This table lists the maximum zone-centre phonon frequency without LO shift, mean nearest-neighbour distance and band gap of 6 crystals that contain magnesium, which I calculated with PW91 in VASP. Unlike the other columns, the mean atomic mass needs no calculation beyond the formula.

| crystal | max. phonon at Γ, no LO shift (cm⁻¹) | mean atomic mass (u) | mean nearest-neighbour distance (Å) | band gap (eV) |
|---|---|---|---|---|
| MgGeN2 (R-3m) | 653 | 31.2 | 2.10 | 2.250 |
| MgZnSe2 (R-3m) | 260 | 61.9 | 2.71 | 0.314 |
| MgAg (CsCl type) | 193 | 66.1 | 2.89 | 0.000 |
| MgCdTeS (P3m1) | 333 | 74.1 | 2.58 | 0.639 |
| CeMg (CsCl type) | 215 | 82.2 | 3.31 | 0.000 |
| MgAu (CsCl type) | 187 | 110.6 | 2.86 | 0.000 |

On the whole, a larger band gap goes with a smaller mean nearest-neighbour distance in this table. The mean nearest-neighbour distance is largest for CeMg, at 3.31 Å, and smallest for MgGeN2, at 2.10 Å.